Change in volume per atom, distance to the site's neighbours and maximum gap near the Fermi level of point defects in crystals that contain silicon

The table lists the change in volume per atom, distance to the site's neighbours and maximum gap near the Fermi level of 10 point defects in crystals that contain silicon. All values were calculated with PBE in Quantum ESPRESSO 7.5.

```
crystal	crystal structure	defect	change in volume (%)	mean distance to neighbours (Å)	max. gap near the Fermi level (eV)
TiSiO4	Cmmm	12.5% F	2.2	2.0846	1.60
Si3Sn	R3m	Al-doped, cell of 28 atoms	0.6	2.4938	0.24
SiO2	rutile	12.5% Al	1.8	1.8748	5.11
ZrSiC2	P3m1	8.33% Nb	-0.6	2.0567	0.81
RuSi	P2_13	12.5% Fe	-1.9	2.6609	0.22
LuYSi2O7	C2	14.3% N	1.7	1.7123	3.36
SiC	P6_3mc	25% B, +4.5% biaxial strain in the (0001) plane	3.8	2.0461	0.24
SiGe3O8	P2/m	6.25% N	0.9	1.8919	0.79
Si7GeSn2	Cm	3.57% B	-2.4	2.1861	0.31
Si2GeN4	Pm	12.5% Sb	4.6	2.0699	1.66
```

The maximum gap near the Fermi level and the distance to the site's neighbours tend to move in opposite directions. There may be exceptions. The tendency does not hold for TiSiO4 with 12.5% F and SiC with 25% B. The maximum gap near the Fermi level of TiSiO4 with 12.5% F is 1.60 eV, that of SiC with 25% B is 0.24 eV. The distance to the site's neighbours of TiSiO4 with 12.5% F is 2.0846 Å, that of SiC with 25% B is 2.0461 Å, so it is larger for TiSiO4 with 12.5% F. Si2GeN4 with 12.5% Sb and SiGe3O8 with 6.25% N are another exception. Si2GeN4 with 12.5% Sb has the larger maximum gap near the Fermi level, with 1.66 eV against 0.79 eV. Yet its distance to the site's neighbours of 2.0699 Å is larger than that of SiGe3O8 with 6.25% N, which is 1.8919 Å. The largest maximum gap near the Fermi level in the table belongs to SiO2 with 12.5% Al, at 5.11 eV. The smallest belongs to RuSi with 12.5% Fe, at 0.22 eV.